Computed distance to the site's neighbours, density of states near the Fermi level and change in volume per atom of selected point defects in crystals that contain zirconium

The distance to the site's neighbours, density of states near the Fermi level and change in volume per atom of 9 point defects in crystals that contain zirconium were obtained from PBEsol calculations performed with VASP and are collected in the table.

```
crystal     crystal structure                                             defect  mean distance to neighbours (Å)  DOS within 0.4 eV of the Fermi level (states/eV per atom)  change in volume (%)
Zr2HfTi2N5               R-3m                                              20% C                            2.161                                                      0.324                  1.32
Zr2HfAlC4                Pmmm                                             25% Nb                            2.226                                                      0.287                 −2.45
ZrMoN2                  P-6m2                         Ti-doped, cell of 36 atoms                            2.228                                                      0.523                 −1.14
Zr2Hf5NbN8                 Pm                                            6.25% O                            2.326                                                      0.309                  0.06
Zr2Hf2CN3                P3m1                         Bi-doped, cell of 32 atoms                            2.432                                                      0.263                  2.24
ZrTi3Si3Ge                 Pm  8.33% Sb, +2.4% biaxial strain in the (001) plane                            2.750                                                      0.488                  1.12
ZrCuSi2                P4/nmm                                             25% Ta                            2.793                                                      0.259                 −2.57
ZrCo2             cubic Laves                                           12.5% Hf                            2.840                                                      1.244                 −0.23
Zr3Ag                  P4/mmm    16.7% Sc, −1% biaxial strain in the (001) plane                            3.072                                                      1.302                  0.61
```

Of all entries, Bi-doped Zr2Hf2CN3 has the largest change in volume per atom and ZrCuSi2 with 25% Ta the smallest, with 2.24 % and −2.57 % respectively. No clear relation between the density of states near the Fermi level and the change in volume per atom is apparent in this table. The density of states near the Fermi level of Bi-doped Zr2Hf2CN3, 0.263 states/eV per atom, is close to that of ZrCuSi2 with 25% Ta, 0.259 states/eV per atom. The change in volume per atom, however, is 2.24 % for Bi-doped Zr2Hf2CN3 and −2.57 % for ZrCuSi2 with 25% Ta.